**Results for the mean nearest-neighbour distance and band gap of crystals of space group P6_3mc**

Calculations with optB88-vdW in SIESTA gave the mean nearest-neighbour distance and band gap for 9 crystals of space group P6_3mc, which are tabulated below. The column for mean atomic mass followed from the composition alone and did not depend on the calculations.

| crystal | mean nearest-neighbour distance (Å) | band gap (eV) | mean atomic mass (u) |
|---|---|---|---|
| ZrS2 | 2.5757 | 0.84 | 51.8 |
| HfS2 | 2.5521 | 0.98 | 80.9 |
| TiS2 | 2.4354 | 0.00 | 37.3 |
| Zn2SeS | 2.4016 | 1.41 | 60.4 |
| AlGa2P3 | 2.3988 | 1.38 | 43.2 |
| ZnS | 2.3680 | 2.13 | 48.7 |
| Zn2CdO3 | 2.0086 | 0.19 | 48.5 |
| AlGa2N3 | 1.9406 | 2.34 | 34.7 |
| AlSbO4 | 1.7818 | 2.14 | 35.5 |

The mean atomic mass tended to rise with the mean nearest-neighbour distance. Against this tendency, the mean nearest-neighbour distance of TiS2 (2.4354 Å) exceeded that of ZnS (2.3680 Å), while the mean atomic mass of TiS2, at 37.3 u, was lower than that of ZnS, at 48.7 u. Replacing one element by the next member of its group did not change the mean nearest-neighbour distance in a single direction: TiS2 2.4354 Å, ZrS2 2.5757 Å, HfS2 2.5521 Å. Of the crystals listed, ZrS2 had the largest mean nearest-neighbour distance (2.5757 Å) and AlSbO4 the smallest (1.7818 Å).